**Density, density of states near the Fermi level and volume per atom of crystals that contain tin**

This table shows the density, density of states near the Fermi level and volume per atom of 10 crystals that contain tin. None of the values is measured: all were calculated in VASP 6.6.1 with r2SCAN-L.

```
crystal,density (g/cm³),DOS within 0.2 eV of the Fermi level (states/eV per atom),volume per atom (Å³)
Ag3Sn (Imm2),9.45,0.29,19.422
InAuPd2Sn (P3m1),10.76,0.43,19.850
Ni3Sn (Fm-3m),9.53,0.71,12.847
Y3Mg2Sn (P-3m1),4.56,0.65,26.336
Cu2Sn3 (P-3m1),7.43,0.41,21.599
Ge3Sn (Fm-3m),6.59,0.62,21.199
Re3Sn (Pm-3n),17.37,1.06,16.188
SrSnSe3 (cubic perovskite),4.98,0.52,29.534
CaCu2Sn2 (I4/mmm),6.20,0.35,21.656
CaCu2Sn2 (Cmcm),6.20,0.35,21.689
```

- The density and the volume per atom tend to move in opposite directions: where the density is higher, the volume per atom is mostly smaller.
- The tendency is not without exceptions. Compare InAuPd2Sn with Ag3Sn: the density of InAuPd2Sn, 10.76 g/cm³, is higher than the 9.45 g/cm³ of Ag3Sn, and yet the volume per atom of InAuPd2Sn, 19.850 Å³, is larger than that of Ag3Sn, 19.422 Å³.
- Although InAuPd2Sn has the larger volume per atom, it is the denser of the two. Its atoms are heavier on average, 129 u against 111 u for Ag3Sn, and since density is the mean atomic mass divided by the volume per atom, this explains the difference.
- Of all the crystals listed, SrSnSe3 has the largest volume per atom, at 29.534 Å³. The smallest volume per atom belongs to Ni3Sn, at 12.847 Å³.